Below are the density and formation energy of 13 crystals of space group R3m. All values come from LDA calculations run in SIESTA 5.4.2.

```json
[
  {"crystal": "Al2Cd3O6", "density (g/cm³)": 6.06, "formation energy (eV/atom)": -2.1752},
  {"crystal": "Mg2PbI6", "density (g/cm³)": 5.47, "formation energy (eV/atom)": -1.3900},
  {"crystal": "Mg2Zn3TeS4", "density (g/cm³)": 3.85, "formation energy (eV/atom)": -0.9843},
  {"crystal": "Sc2HgTe2Se2", "density (g/cm³)": 5.73, "formation energy (eV/atom)": -0.8695},
  {"crystal": "HgCdSe2", "density (g/cm³)": 7.01, "formation energy (eV/atom)": -0.3690},
  {"crystal": "Ga4SbAs3", "density (g/cm³)": 5.43, "formation energy (eV/atom)": -0.2538},
  {"crystal": "Ga2In3As3P2", "density (g/cm³)": 5.20, "formation energy (eV/atom)": -0.2507},
  {"crystal": "SnBiSbTe4", "density (g/cm³)": 7.11, "formation energy (eV/atom)": -0.2118},
  {"crystal": "Ge2Sb4Te5Se3", "density (g/cm³)": 6.35, "formation energy (eV/atom)": -0.1671},
  {"crystal": "AlIn4Sb2As3", "density (g/cm³)": 5.45, "formation energy (eV/atom)": -0.1661},
  {"crystal": "Ga4SbAsP4", "density (g/cm³)": 4.51, "formation energy (eV/atom)": -0.1445},
  {"crystal": "Si3Ge3Sn2", "density (g/cm³)": 4.61, "formation energy (eV/atom)": 0.0960},
  {"crystal": "SiPbTeC", "density (g/cm³)": 6.01, "formation energy (eV/atom)": 0.6838}
]
```

Of all the crystals listed, SnBiSbTe4 has the highest density at 7.11 g/cm³, while Mg2Zn3TeS4 has the lowest at 3.85 g/cm³. Comparing the density with the formation energy across the table shows no clear pattern.